Below you find the maximum atomic spin moment and substitution energy of 8 point defects in crystals that contain mercury. None of these values were measured. They were calculated with PBE in VASP 6.6.1.

```
crystal,crystal structure,defect,max. spin moment of an atom (μB),substitution energy (eV)
TiHgN2,P3m1,"Si-doped, cell of 36 atoms",0.106,3.49
HgSO4,–,"Au-doped, sheet, cell of 24 atoms",0.457,1.69
BaHgGeSe4,Ama2,"B-doped, cell of 28 atoms",0.263,1.50
AlInHgSe2S2,C2,"Ag-doped, cell of 35 atoms",0.144,0.85
ZnHgC2O6,R-3,"Ag-doped, cell of 40 atoms",0.322,0.70
HgTe,P3_121,"V-doped, cell of 24 atoms",2.361,0.43
Mn2HgSn,Pmmm,"Al-doped, cell of 32 atoms",3.444,-0.57
HgSb2O6,P-31m,"Si-doped, cell of 27 atoms",0.087,-1.51
```

We looked for a connection between the maximum atomic spin moment and the substitution energy. In this table, none is clearly visible. The maximum atomic spin moment is largest for Al-doped Mn2HgSn. Its value is 3.444 μB. The maximum atomic spin moment is smallest for Si-doped HgSb2O6. Its value is 0.087 μB. All defects here are neutral. Their energies assume that atoms are exchanged with the pure elements.